Crystals of three elements: net spin moment per atom and band gap

The table below lists net spin moment per atom and band gap for 7 crystals of three elements, all calculated with r2SCAN in VASP. Structures came from an earlier relaxation with r2SCAN+rVV10.

| crystal | structure | net moment per atom (μB) | band gap (eV) |
|---|---|---|---|
| CrClO | Pmmn | 1.00 | 1.5 |
| MnSb2S4 | C2/m | 0.71 | 1.1 |
| VPtS4 | P2/m | 0.17 | 0.0 |
| NiPS3 | C2/m | 0.00 | 1.4 |
| BiFeO3 | P4mm | 0.00 | 1.6 |
| ReSnSe4 | P2/m | 0.31 | 0.0 |
| NiH2O2 | P-3m1 | 0.40 | 2.6 |

Comparing band gap with net spin moment per atom across the table, I don't see a clear pattern. Averaged over the 3 crystals that contain oxygen, the band gap is 1.9 eV, compared with 0.6 eV for the rest.